For 8 crystals that contain vanadium, the mean nearest-neighbour distance and density listed in the table are results of calculations carried out with GPAW at the PBE level.

```
crystal    structure  mean nearest-neighbour distance (Å)  density (g/cm³)
Ti2VWSi8        C222                               2.5099              5.6
VAl2          P6/mmm                               2.5798              3.9
ZrVMn           Imma                               2.6584              7.1
TaVSi2Ge2         C2                               2.5655              8.1
NbV3SiC3        Immm                               2.1080              5.8
Ba2VAlSe6     P4/mmm                               2.7106              5.4
VW              R-3m                               2.6606             12.8
CaV2As2        P-3m1                               2.5881              4.9
```

Across the table, the mean nearest-neighbour distance and the density appear largely unrelated. Of the crystals in the table, Ba2VAlSe6 has the largest mean nearest-neighbour distance, at 2.7106 Å, while NbV3SiC3 has the smallest, at 2.1080 Å.

The volumes reported here come from PBE, which usually gives values slightly larger than measured and therefore densities that are slightly too low.